Computed mean nearest-neighbour distance and band gap for crystals with the antifluorite structure

I computed the mean nearest-neighbour distance and band gap for 9 crystals with the antifluorite structure with PW91, using SIESTA 5.4.2, and collect the results in the following table. I did not calculate the mean atomic mass. It is fixed by the chemical formula alone.

<table>
<tr><th>crystal</th><th>mean nearest-neighbour distance (Å)</th><th>mean atomic mass (u)</th><th>band gap (eV)</th></tr>
<tr><td>Al2Pt</td><td>2.589</td><td>83.0</td><td>0.000</td></tr>
<tr><td>Mg2Sn</td><td>2.957</td><td>55.8</td><td>0.000</td></tr>
<tr><td>Ga2Pt</td><td>2.613</td><td>111.5</td><td>0.000</td></tr>
<tr><td>Mg2Si</td><td>2.771</td><td>25.6</td><td>0.361</td></tr>
<tr><td>Mg2Ge</td><td>2.792</td><td>40.4</td><td>0.441</td></tr>
<tr><td>Rb2Se</td><td>3.466</td><td>83.3</td><td>1.960</td></tr>
<tr><td>Rb2S</td><td>3.377</td><td>67.7</td><td>2.075</td></tr>
<tr><td>Na2Se</td><td>2.972</td><td>41.7</td><td>2.100</td></tr>
<tr><td>K2Se</td><td>3.327</td><td>52.4</td><td>2.252</td></tr>
</table>

In this table Rb2Se has the largest mean nearest-neighbour distance, 3.466 Å, and Al2Pt the smallest, 2.589 Å. In most cases, the crystal with the larger band gap also has the larger mean nearest-neighbour distance. I note an exception in Mg2Si and Mg2Sn: Mg2Si has the larger band gap (0.361 eV, against 0.000 eV for Mg2Sn), while its mean nearest-neighbour distance of 2.771 Å is smaller than the 2.957 Å of Mg2Sn. I find a steady rise in the mean nearest-neighbour distance as one element is replaced by the next heavier one in its group: Mg2Si 2.771 Å, Mg2Ge 2.792 Å, Mg2Sn 2.957 Å.